We calculate the Fermi velocity, minimum optical phonon frequency, density of states near the Fermi level and maximum zone-centre phonon frequency without LO shift of 12 crystals of two elements with PBEsol, using GPAW, and collect the results in the table below.

| crystal | mean Fermi velocity (×10⁵ m/s) | min. optical phonon at Γ (cm⁻¹) | DOS within 0.2 eV of the Fermi level (states/eV per atom) | max. phonon at Γ, no LO shift (cm⁻¹) |
|---|---|---|---|---|
| NaSn2 (I4/mmm) | 8.28 | 99.29 | 0.471 | 174.6 |
| NaPb (P4/mmm) | 10.67 | 101.72 | 0.443 | 159.7 |
| Al3Rh (P4/mmm) | 7.25 | 102.65 | 0.401 | 314.0 |
| TaGa (P4/mmm) | 6.34 | 127.09 | 0.422 | 228.4 |
| VC (WC type) | 2.58 | 518.64 | 0.848 | 546.3 |
| V3Fe (Fm-3m) | 3.88 | 268.94 | 0.661 | 309.0 |
| AgSn (I4_1/amd) | 10.50 | 52.82 | 0.359 | 131.9 |
| AgPt3 (Cu3Au type) | 4.32 | 124.19 | 0.886 | 205.1 |
| Li3Mg (Fm-3m) | 7.34 | 220.45 | 0.537 | 334.5 |
| HgPb (WC type) | 11.43 | 24.79 | 0.409 | 90.0 |
| ScPt3 (Cu3Au type) | 3.91 | 125.28 | 0.675 | 234.5 |
| Sc3Zn (Cu3Au type) | 1.81 | 134.58 | 1.365 | 271.4 |

As a rule, where the density of states near the Fermi level is higher, the Fermi velocity is lower. One departure is seen for NaPb, whose density of states near the Fermi level of 0.443 states/eV per atom is higher than the 0.401 states/eV per atom of Al3Rh, while its Fermi velocity of 10.67 ×10⁵ m/s is higher than the 7.25 ×10⁵ m/s of Al3Rh.